What you see in the table are the bulk modulus and mean nearest-neighbour distance of 8 crystals of space group P4/mmm, calculated with MACE-MPA-0 using MACE 0.3.16.

```
crystal     bulk modulus (GPa)  mean nearest-neighbour distance (Å)
KLaTa2O6                   191                                2.184
Ba2CaHf3O9                 163                                2.244
Ta2SiC                     212                                2.390
AlGaFe2Co4                 214                                2.479
Fe4CoNi2Cu                 164                                2.512
Ca4AsPO                     58                                2.570
Gd2YSbC                     73                                2.665
Sr2CaPbO                    47                                2.741
```

As a rough pattern, crystals with a larger mean nearest-neighbour distance tend to have a lower bulk modulus, though not every pair follows it. AlGaFe2Co4 and KLaTa2O6 go against the trend. AlGaFe2Co4 has the larger mean nearest-neighbour distance of the two (2.479 Å versus 2.184 Å), but its bulk modulus of 214 GPa is higher than the 191 GPa we get for KLaTa2O6. Of all the crystals here, Sr2CaPbO has the largest mean nearest-neighbour distance, at 2.741 Å, and KLaTa2O6 has the smallest, at 2.184 Å.